### Minimum direct gaps of crystals of three elements: Calculated Values

The minimum direct gaps of 8 crystals of three elements were computed in VASP 6.6.1 at the evGW@r2SCAN level and are listed here. Before these calculations, all structures had been relaxed with HSE06. The mean atomic mass comes from the chemical formula, not from the calculations.

```
crystal,structure,mean atomic mass (u),minimum direct gap (eV)
CsCaI3,Cmcm,110.74,6.9
Cs2PtCl6,Fm-3m,74.84,5.7
Rb2PtCl6,Fm-3m,64.30,5.5
MgBe2N2,P-3m1,14.07,7.7
Al3GaP4,Amm2,34.32,2.6
GaCuTe2,I-42d,97.12,1.2
Mg3BN3,P4/mmm,17.96,2.3
K2PtCl6,Fm-3m,54.00,5.3
```

The minimum direct gap ranges from 1.2 eV for GaCuTe2 to 7.7 eV for MgBe2N2. The minimum direct gap does not follow the mean atomic mass in any clear way here.